## Computed electron affinity and band gap of films with (001) faces

The table below lists the electron affinity and band gap of 7 films with (001) faces, calculated with PBE in PySCF 2.15.1. These values were computed on structures that had already been relaxed with r2SCAN.

| crystal | crystal structure | film | electron affinity (eV) | band gap (eV) |
|---|---|---|---|---|
| InAs(001) | Pa-3 | 11.3 Å | 4.258 | 0.4 |
| SnS2(001) | Fd-3m | 5.3 Å | 4.662 | 1.1 |
| BaSe(001) | rock salt | 16.7 Å | 2.252 | 2.0 |
| CsI3(001) | Pnma | 5.0 Å | 3.966 | 2.0 |
| SrTe(001) | rock salt | 13.4 Å | 2.049 | 2.1 |
| BaO2(001) | I4/mmm | 6.9 Å | 1.986 | 2.4 |
| LiBr(001) | rock salt | 13.8 Å | 1.851 | 5.0 |

There is a general tendency for the band gap to fall as the electron affinity rises, though not in every case. SnS2(001) and InAs(001) go against this. The electron affinity of SnS2(001) is larger (4.662 eV against 4.258 eV), but its band gap is larger than that of InAs(001) (1.1 eV against 0.4 eV). LiBr(001) has the largest band gap in the table, 5.0 eV, and InAs(001) the smallest, 0.4 eV.